**Maximum shift of a host atom, defect formation energy and outward shift of the neighbours in point defects in crystals that contain sodium**

This table gives maximum shift of a host atom, defect formation energy and outward shift of the neighbours for 14 point defects in crystals that contain sodium, all values calculated with PET-OMat-S in UPET.

\begin{tabular}{lrrrrr}
\hline
crystal & crystal structure & defect & max. shift of a host atom (Å) & defect formation energy (eV) & mean outward shift of neighbours (Å) \\
\hline
NaZnAs & P4/nmm & Na-on-As antisite, +2.25\% biaxial strain in the (001) plane, cell of 24 atoms & 0.531 & 2.66 & -0.14 \\
Na2MgPb & P6\_3/mmc & Na vacancy, cell of 31 atoms & 0.539 & 0.64 & -0.16 \\
KNaMg2As2 & P4mm & Na-on-Mg antisite, cell of 24 atoms & 0.220 & 1.14 & 0.12 \\
NaCl & rock salt & Cl vacancy, cell of 53 atoms & 0.263 & 3.79 & 0.26 \\
NaFeN & Cmc2\_1 & Na vacancy, −1\% biaxial strain in the (10-10) plane, cell of 23 atoms & 0.041 & 0.38 & 0.04 \\
NaGa4 & I4/mmm & Ga vacancy (4-fold site), cell of 24 atoms & 0.137 & 0.89 & 0.06 \\
Na2MgZnAs2 & P-4m2 & Na vacancy, −2\% biaxial strain in the (001) plane, cell of 23 atoms & 0.110 & 1.25 & -0.04 \\
Na2Li4HgPb & P4/mmm & Li-on-Hg antisite, cell of 32 atoms & 0.118 & 1.04 & 0.07 \\
NaCrSe2 & R-3m & Na vacancy, cell of 27 atoms & 0.088 & 1.70 & 0.01 \\
KNaLi2Se2 & P4mm & Se vacancy (site 2 of 2), cell of 23 atoms & 0.157 & 4.19 & 0.04 \\
NaTi2O4 & spinel & Ti vacancy, cell of 27 atoms & 0.462 & 2.88 & 0.28 \\
Na3In2Ag & Fd-3m & Na vacancy, cell of 23 atoms & 0.133 & 0.57 & -0.04 \\
NaH & I4/mmm & Na vacancy, +0.5\% biaxial strain in the (001) plane, cell of 31 atoms & 0.169 & 1.26 & 0.17 \\
Na4Mg4Sb3P & Cm & Sb-on-P antisite, cell of 48 atoms & 0.229 & 0.08 & 0.16 \\
\hline
\end{tabular}

The maximum shift of a host atom of these crystals shows no clear dependence on their defect formation energy. Averaged over the 4 crystals that contain magnesium, the defect formation energy is 0.78 eV, compared with 1.94 eV for the rest.

The defects are neutral, and their energies refer to atoms exchanged with the pure elements.